## Calculated maximum zone-centre phonon frequency without LO shift, Debye temperature, elastic constant C44 and Young's modulus of crystals that contain oxygen

This table contains the maximum zone-centre phonon frequency without LO shift, Debye temperature, elastic constant C44 and Young's modulus of 14 crystals that contain oxygen. All values were obtained from calculations with PBEsol in the unnamed plane-wave code.

| crystal | max. phonon at Γ, no LO shift (cm⁻¹) | elastic Debye temperature (K) | C44 (GPa) | Young's modulus (GPa) |
|---|---|---|---|---|
| Ba8As4H2O (I4/mmm) | 920.76 | 209.2 | 13.6 | 51.64 |
| K3W4O12 (Im-3m) | 814.19 | 612.2 | 96.9 | 339.09 |
| Y2CdSiO6 (R-3) | 717.03 | 427.5 | 37.6 | 133.67 |
| Ba4SrO5 (I4/m) | 301.43 | 316.0 | 36.6 | 102.27 |
| NbO2 (I4_1/a) | 746.94 | 556.2 | 84.8 | 226.23 |
| MgMoO4 (I4_1/a) | 856.40 | 266.9 | 13.2 | 41.08 |
| Ba2GaOsO6 (Fm-3m) | 765.07 | 461.6 | 104.5 | 223.14 |
| Y6Al2O (Fm-3m) | 385.04 | 343.7 | 47.2 | 104.64 |
| SrCaHf2O6 (Fm-3m) | 882.95 | 518.9 | 74.9 | 249.59 |
| Sr2ScRuO6 (Fm-3m) | 818.56 | 573.2 | 74.2 | 226.67 |
| BaSrTiNbO6 (F-43m) | 759.32 | 591.7 | 95.6 | 264.60 |
| BaTa2Al2Pb3O12 (I4mm) | 919.59 | 494.5 | 112.0 | 275.37 |
| YGaCO (P6_3mc) | 643.05 | 562.5 | 88.0 | 235.73 |
| ThSeO (P4/nmm) | 441.47 | 328.2 | 70.6 | 171.33 |

No clear connection between the Young's modulus and the maximum zone-centre phonon frequency without LO shift can be discerned in these data. The highest maximum zone-centre phonon frequency without LO shift in the table belongs to Ba8As4H2O, at 920.76 cm⁻¹, while the lowest is that of Ba4SrO5, at 301.43 cm⁻¹.